# Table: formation energy and band gap of crystals that contain calcium

Below are 10 crystals that contain calcium. For each one, the table gives formation energy and band gap. The values come from PBE calculations in VASP 6.6.1.

```
crystal             formation energy (eV/atom)  band gap (eV)
CsCaLiF4 (P4/mmm)                       −3.041           4.46
CaMgO2 (Imma)                           −2.725           3.52
CaLiLaHf3O9 (P3m1)                      −3.254           3.49
CaReH9 (P6_3/mmc)                       −0.206           3.27
CaZn2SnO4 (C2/m)                        −1.533           1.08
Ca3Si5Ge (R3)                           −0.374           0.00
CaAl2GaAs (P3m1)                        −0.402           0.00
Ca4ZnBi (P4mm)                          −0.408           0.00
CaIrS3 (Cmcm)                           −0.897           0.00
CaMn2Ga2 (I4/mmm)                       −0.127           0.00
```

- Crystals with a larger band gap mostly have a lower formation energy.
- The tendency does not hold for CaReH9 and CaIrS3. The band gap is 3.27 eV for CaReH9 and 0.00 eV for CaIrS3. The formation energy is −0.206 eV/atom for CaReH9 and −0.897 eV/atom for CaIrS3, so higher for CaReH9.
- 3 crystals here contain oxygen. Their mean band gap is 2.70 eV. For the others, it is 1.10 eV.